Calculations with PET-OMat-S, carried out in UPET 0.3.1, yielded the density and volume per atom of the 14 crystals that contain nickel shown in the table. No calculation is involved in the mean atomic mass, which is given by the formula of each crystal.

| crystal | structure | density (g/cm³) | volume per atom (Å³) | mean atomic mass (u) |
|---|---|---|---|---|
| Ni3W4 | Fmm2 | 15.51 | 13.9 | 130.2 |
| NiAu | P4/mmm | 14.90 | 14.2 | 127.8 |
| Co5Ni2Pt3 | P4/mmm | 13.34 | 12.4 | 99.7 |
| FeCoNiPt | Cm | 12.28 | 12.5 | 92.1 |
| Al3Ni2Au3 | P4mm | 10.96 | 14.9 | 98.7 |
| TaCoNiSi | P4mm | 10.63 | 12.8 | 81.7 |
| Co5NiRu | Cm | 9.53 | 11.3 | 64.9 |
| Ni3Ag3Sn2 | Amm2 | 9.51 | 16.1 | 92.1 |
| Co5NiCu2 | P2/m | 9.00 | 11.1 | 60.1 |
| Co4NiGe | P-6m2 | 8.90 | 11.4 | 61.2 |
| Ni3P | Cu3Au type | 8.12 | 10.6 | 51.8 |
| CeNiSn | P6_3/mmc | 7.96 | 22.1 | 105.8 |
| CdNiO2 | P4/mmm | 7.14 | 11.8 | 50.8 |
| ZrNi6Si4 | P-6m2 | 6.83 | 12.3 | 50.5 |

A general tendency is observed for the volume per atom and the mean atomic mass to rise together. One departure is seen for Ni3Ag3Sn2, whose volume per atom of 16.1 Å³ is larger than the 13.9 Å³ of Ni3W4, while its mean atomic mass of 92.1 u is lower than the 130.2 u of Ni3W4. The volume per atom ranges from 10.6 Å³ for Ni3P to 22.1 Å³ for CeNiSn.